Crystals that contain hafnium and their mean nearest-neighbour distances

This table holds the mean nearest-neighbour distances of 13 crystals that contain hafnium. The numbers come from r2SCAN calculations run in VASP. The column with mean atomic mass is not a result of the calculations. It follows directly from the formula.

| crystal | mean atomic mass (u) | mean nearest-neighbour distance (Å) |
|---|---|---|
| HfTiO4 (P-4m2) | 48.39 | 1.976 |
| BaSrZrHfO6 (P4mm) | 59.07 | 2.237 |
| Hf3SiGe2N8 (Pm) | 58.63 | 1.870 |
| Zr7HfC3N5 (Cm) | 57.70 | 2.287 |
| HfTi2SiC4 (P3m1) | 43.79 | 1.987 |
| HfSe (WC type) | 128.73 | 2.712 |
| Zr2Hf5N7 (C2/m) | 83.78 | 2.242 |
| ZrHf5N4 (Pm) | 103.97 | 2.261 |
| Zr2Hf3N5 (C2/m) | 78.80 | 2.244 |
| SrCaHf2O6 (I-42m) | 58.07 | 2.159 |
| ZrHfTi2N4 (Cccm) | 52.68 | 2.179 |
| Hf2Ni8As3P (Amm2) | 77.30 | 2.341 |
| HfMo (CsCl type) | 137.22 | 2.863 |

Crystals with a larger mean nearest-neighbour distance tend to have a higher mean atomic mass as well. Take Zr7HfC3N5 and BaSrZrHfO6. The mean nearest-neighbour distance of Zr7HfC3N5 is larger (2.287 Å vs. 2.237 Å), but its mean atomic mass is lower (57.70 u vs. 59.07 u). This goes against the trend.

Likewise, ZrHfTi2N4 does not follow the trend when set against Hf3SiGe2N8. Its mean nearest-neighbour distance is larger (2.179 Å versus 1.870 Å). But its mean atomic mass is lower (52.68 u versus 58.63 u). For Zr7HfC3N5 and ZrHf5N4, the mean nearest-neighbour distance is close: 2.287 Å versus 2.261 Å. The mean atomic mass is not close: 57.70 u versus 103.97 u.